We calculate the distance to the site's neighbours and substitution energy of 9 point defects in crystals that contain selenium. We use PBE+D3(BJ) and run the calculations in VASP. The table below shows the results.

```
crystal     crystal structure                                                                 defect  mean distance to neighbours (Å)  substitution energy (eV)
BiSe                    P-3m1                                             Cl-doped, cell of 36 atoms                             2.96                    -0.060
TaWSeS3                  P3m1                                              P-doped, cell of 24 atoms                             2.43                     1.336
NbWSeS3                  P3m1                                             Ta-doped, cell of 24 atoms                             2.51                    -0.627
Hf4TeSe7                   Pm                                             Br-doped, cell of 24 atoms                             2.79                    -0.192
MoSe2                     R3m  As-doped, −0.75% biaxial strain in the (0001) plane, cell of 36 atoms                             2.54                     1.388
PtSn3Se8                 P2/m                                             Ga-doped, cell of 24 atoms                             2.64                     0.198
Hf2TiSe3S3               P3m1                                              I-doped, cell of 36 atoms                             2.84                    -0.264
CrWSe2S2                 P3m1     As-doped, −2% biaxial strain in the (0001) plane, cell of 24 atoms                             2.42                     1.565
Bi3Se4                   R-3m                                             Pb-doped, cell of 28 atoms                             3.04                    -0.786
```

As a rule, a higher substitution energy comes with a smaller distance to the site's neighbours. The rule is a tendency, not a law. Ta-doped NbWSeS3 has a substitution energy of -0.627 eV and a distance to the site's neighbours of 2.51 Å. Cl-doped BiSe has a higher substitution energy, -0.060 eV. Its distance to the site's neighbours, 2.96 Å, is nonetheless larger. This pair goes against the trend.

We treat the defects as neutral. The energies refer to atoms exchanged with the pure elements.